**Point defects in crystals that contain arsenic: defect formation energy and density of states near the Fermi level**

The table lists defect formation energy and density of states near the Fermi level for 12 point defects in crystals that contain arsenic, calculated with r2SCAN in VASP.

```
crystal        crystal structure                                                defect  defect formation energy (eV)  DOS within 0.4 eV of the Fermi level (states/eV per atom)
SrCu4As2                    R-3m  Cu vacancy (next to 4 As and 6 Cu), cell of 27 atoms                           0.0                                                       0.21
Cu3AsS4                    P-43m                     Cl interstitial, cell of 33 atoms                           1.3                                                       0.31
ZrHfSbAs                  P6_3mc                   Sb-on-As antisite, cell of 32 atoms                           1.6                                                       0.30
CuAsS                       Pnma                           S vacancy, cell of 23 atoms                           2.0                                                       0.07
GaB6As                        C2                     As interstitial, cell of 33 atoms                           2.2                                                       0.13
CsCd4As3                    R-3m                          Cs vacancy, cell of 31 atoms                           2.2                                                       0.24
Al3In3Sb2AsP3               Pmm2   Al vacancy (next to 3 P and 1 Sb), cell of 47 atoms                           2.4                                                       0.09
LaOs4As12                   Im-3                   Os-on-As antisite, cell of 34 atoms                           2.5                                                       0.19
Ga4Sb2AsP                     Cm                          As vacancy, cell of 31 atoms                           2.7                                                       0.18
BaCuAs                  P6_3/mmc                          As vacancy, cell of 23 atoms                           3.8                                                       0.37
TaNb3AsP3                   Pmm2   Nb vacancy (next to 4 As and 2 P), cell of 31 atoms                           3.9                                                       0.39
ThSc3As4                   Pm-3m                          Th vacancy, cell of 31 atoms                           4.1                                                       0.19
```

Knowing the defect formation energy of a crystal in this set says little about its density of states near the Fermi level. Of all the entries, the Th vacancy in ThSc3As4 reaches the highest defect formation energy and the Cu vacancy in SrCu4As2 the lowest, with 4.1 eV and 0.0 eV respectively.